## Table of effective electron mass, effective hole mass and minimum direct gap for crystals that contain selenium

For 6 crystals that contain selenium, the effective electron mass, effective hole mass and minimum direct gap were calculated with rev-vdW-DF2. The calculations were run in VASP 6.6.1, and the results are collected in the table. The crystal structures had been relaxed with r2SCAN+D3(BJ) before these calculations. The mean atomic mass is derived from the formula of each crystal rather than calculated.

\begin{tabular}{lrrrr}
\hline
crystal & mean atomic mass (u) & electron mass (mₑ) & hole mass (mₑ) & minimum direct gap (eV) \\
\hline
Hf3SeS5 (R3) & 86.1 & 0.570 & 0.729 & 1.453 \\
Sn3SeS5 (R3) & 66.2 & 0.400 & 1.062 & 1.335 \\
SiSnSe3S (P3m1) & 69.3 & 0.353 & 0.482 & 0.965 \\
Sn3Se5S (Cm) & 87.0 & 0.321 & 0.427 & 0.634 \\
Ga4SeS3 (Cm) & 56.8 & 0.174 & 0.360 & 1.285 \\
In2SeS (R3m) & 85.2 & 0.099 & 0.174 & 0.483 \\
\hline
\end{tabular}

Among the listed crystals, the minimum direct gap is largest for Hf3SeS5, at 1.453 eV, and smallest for In2SeS, at 0.483 eV. When the crystals are compared by effective electron mass, those with the larger values are mostly found to have a larger minimum direct gap too. An exception is found for SiSnSe3S and Ga4SeS3: the effective electron mass of SiSnSe3S is larger (0.353 mₑ against 0.174 mₑ), yet its minimum direct gap is smaller (0.965 eV against 1.285 eV).